**Change in volume per atom, distance to the site's neighbours and substitution energy across bromine-doped crystals**

For 8 bromine-doped crystals, the change in volume per atom, distance to the site's neighbours and substitution energy given below were calculated at the PBE level using the unnamed plane-wave code.

\begin{tabular}{lrrrrr}
\hline
crystal & crystal structure & defect & change in volume (\%) & mean distance to neighbours (Å) & substitution energy (eV) \\
\hline
AuGe2SbTe5 & P3m1 & Br-doped, cell of 36 atoms & 3.945 & 3.11 & -0.67 \\
LaMo6S8 & R-3 & Br-doped, cell of 30 atoms & 2.015 & 2.69 & 0.71 \\
Ga4FeAgSe8 & C2 & Br-doped, cell of 28 atoms & 1.831 & 2.75 & -0.38 \\
Mo6SnS8 & R-3 & Br-doped, cell of 30 atoms & 1.547 & 2.58 & 0.36 \\
ScSe & I4/mmm & Br-doped, −1.6\% biaxial strain in the (001) plane, cell of 32 atoms & 0.508 & 2.90 & 1.59 \\
NaSc2AgTe4 & P4/mmm & Br-doped, cell of 32 atoms & -0.036 & 3.11 & -0.22 \\
ZrGeTe & P4/nmm & Br-doped, cell of 24 atoms & -0.338 & 3.29 & -0.04 \\
YPd3I2N2 & Cc & Br-doped, cell of 32 atoms & -0.803 & 2.74 & -0.30 \\
\hline
\end{tabular}

The change in volume per atom ranges from -0.803 % for Br-doped YPd3I2N2 to 3.945 % for Br-doped AuGe2SbTe5. For these crystals, distance to the site's neighbours and change in volume per atom vary largely independently of one another. Only neutral defects are treated here, and the energies assume exchange of atoms with the pure elements.